Below are 13 crystals that contain scandium. For each one, the table shows the effective hole mass, formation energy and minimum direct gap that come out of our PBEsol calculations in VASP 6.6.1.

```
crystal,structure,hole mass (mₑ),formation energy (eV/atom),minimum direct gap (eV)
KSc2AgTe4,P2/m,0.237,-0.9372,0.37
Sc3Al3Ga2As8,Cmm2,1.273,-0.4942,0.59
YSc2GaN4,P1,0.404,-1.4714,0.65
Sc2In3B3N8,Pm,0.586,-0.5217,0.91
Sc2AlIn3N6,Pmm2,0.477,-0.7524,1.12
ScBiO3,P3m1,0.426,-2.2948,1.34
Y2Sc2InN5,Cm,0.463,-1.5080,1.40
LaScAl2O6,Fm-3m,0.694,-3.1962,1.78
RbScSe2,R-3m,0.363,-1.6038,1.96
Sc2GaInO6,P-6m2,1.183,-2.6344,2.57
LuScAl2O6,P-6m2,0.873,-2.8697,2.58
ScAlGa2N4,P3m1,0.783,-1.0699,2.59
La2LuScO6,P-6m2,2.249,-3.5541,3.34
```

La2LuScO6 has the largest minimum direct gap in the table, 3.34 eV, and KSc2AgTe4 has the smallest, 0.37 eV. The table shows a clear tendency. Crystals whose formation energy is higher mostly have a minimum direct gap that is smaller. Not every pair follows it. ScAlGa2N4 has a formation energy of -1.0699 eV/atom and ScBiO3 one of -2.2948 eV/atom, but the minimum direct gap of ScAlGa2N4 is 2.59 eV, which is larger than the 1.34 eV of ScBiO3. If we split the table, the 5 crystals that contain oxygen average 2.32 eV in minimum direct gap, while the rest average 1.20 eV.